Computed band gap, ionisation energy and electron affinity of films that contain gallium

The values of band gap, ionisation energy and electron affinity in the table come from PBE+D3(BJ) calculations in Quantum ESPRESSO on 11 films that contain gallium. The crystal structures stem from an earlier PBEsol relaxation.

```
crystal	crystal structure	film	band gap (eV)	ionisation energy (eV)	electron affinity (eV)
GaInSbN(11-20)	P3m1	7.7 Å	0.2	4.51	4.31
AlGaSbAs(11-20)	R3m	8.3 Å	0.8	4.88	4.08
GaAlSb2(11-20)	P3m1	8.7 Å	1.0	4.89	3.94
Ga2PN(11-20)	P3m1	7.0 Å	1.1	5.31	4.18
GaInP2(100)	Pmn2_1	6.0 Å	0.7	5.33	4.68
Al2GaAs2P(11-20)	P3m1	4.0 Å	1.9	5.57	3.70
GaN(110)	zinc blende	11.1 Å	1.6	5.75	4.15
Li2Ga2S3O(11-20)	–	8 Å, O at the surface	2.3	5.76	3.48
Li2Ga2TeS3(11-20)	–	8 Å, Te at the surface	1.7	5.77	4.04
Li2Ga2SeS3(11-20)	–	8 Å, Se at the surface	2.0	5.99	3.99
LiGaS2(11-20)	–	8 Å, S at the surface	2.2	6.08	3.93
```

The electron affinity reaches its maximum for GaInP2(100) (4.68 eV) and its minimum for Li2Ga2S3O(11-20) (3.48 eV). Crystals with a larger electron affinity mostly have a smaller band gap. One exception involves Ga2PN(11-20) and AlGaSbAs(11-20). The electron affinity of Ga2PN(11-20) is larger (4.18 eV against 4.08 eV), but its band gap is larger (1.1 eV against 0.8 eV). For the 4 crystals that contain sulfur, the mean electron affinity is 3.86 eV, while the remaining crystals average 4.15 eV.